### Density and mean nearest-neighbour distance across crystals of space group I4_1/a

Here we give the density and mean nearest-neighbour distance for 16 crystals of space group I4_1/a. These are calculated values, obtained with PET-MAD-S 1.6 in UPET 0.3.1.

| crystal | density (g/cm³) | mean nearest-neighbour distance (Å) |
|---|---|---|
| MgMoO4 | 4.674 | 1.85 |
| CaZnF4 | 3.960 | 1.99 |
| Li4HN | 1.233 | 1.93 |
| HfGeO4 | 8.461 | 1.83 |
| Li4PH | 1.132 | 2.01 |
| LiAlH4 | 1.180 | 1.70 |
| BaWS4 | 4.343 | 2.37 |
| ZnCu2O4 | 6.288 | 1.86 |
| NaAlH4 | 1.314 | 1.75 |
| BaWO4 | 6.340 | 1.94 |
| CaWO4 | 6.118 | 1.90 |
| NaIO4 | 4.247 | 1.91 |
| SrMoO4 | 4.693 | 1.91 |
| SrWO4 | 6.345 | 1.92 |
| CaWSe4 | 5.439 | 2.45 |
| LuVO4 | 7.096 | 1.82 |

Knowing the density of a crystal in this set tells us little about its mean nearest-neighbour distance. Down the group, the mean nearest-neighbour distance rises at each step: CaWO4 1.90 Å, SrWO4 1.92 Å, BaWO4 1.94 Å. At the two ends of the mean nearest-neighbour distance range stand CaWSe4, at the top with 2.45 Å, and LiAlH4, at the bottom with 1.70 Å.